# Calculated ionisation energy, band gap and electron affinity of films that contain scandium

For 11 films that contain scandium, the ionisation energy, band gap and electron affinity were calculated with SCAN. The calculations were run in VASP 6.6.1, and the results are collected in the table. The calculations were done on structures that had previously been relaxed with PBEsol.

```
crystal             crystal structure                     film  ionisation energy (eV)  band gap (eV)  electron affinity (eV)
ScAl3O6(0001)                       –   9 Å, Sc at the surface                     3.0           2.25                   0.784
ScAl5SeC3S2(10-10)                  –  10 Å, Sc at the surface                     3.5           1.81                   1.651
ScAlN2(110)                    P4/mmm                    8.6 Å                     3.8           1.81                   1.955
Sc3Al2N5(001)                    Immm                   22.8 Å                     3.2           0.92                   2.268
Sc4AlN5(110)                     C2/m                    8.8 Å                     3.3           1.00                   2.323
Y2ScInN4(110)                    P4mm                    4.7 Å                     3.5           1.13                   2.329
ScAlGaN3(110)                    I4mm                    8.6 Å                     4.3           1.91                   2.367
Sc3AlN4(11-20)                   R-3m                    7.8 Å                     3.5           0.51                   2.944
Sc2AlGaN4(110)                 P4/mmm                    6.5 Å                     3.9           0.60                   3.344
ScInN2(110)                    P4/mmm                   11.4 Å                     3.9           0.34                   3.542
Sc2GeTe4(100)                   I-4m2                    8.7 Å                     4.7           0.56                   4.140
```

- The ionisation energy of Sc2GeTe4(100), 4.7 eV, is the highest value in the table. At the other end, 3.0 eV is obtained for ScAl3O6(0001).
- When the crystals are compared by ionisation energy, those with the higher values are mostly found to have a larger electron affinity too.
- ScAl5SeC3S2(10-10) and Sc3Al2N5(001) go against this. Although the ionisation energy of ScAl5SeC3S2(10-10) (3.5 eV) is higher than that of Sc3Al2N5(001) (3.2 eV), a smaller electron affinity is obtained for ScAl5SeC3S2(10-10): 1.651 eV against 2.268 eV.
- The 8 crystals that contain aluminium have a mean ionisation energy of 3.6 eV, the others one of 4.0 eV.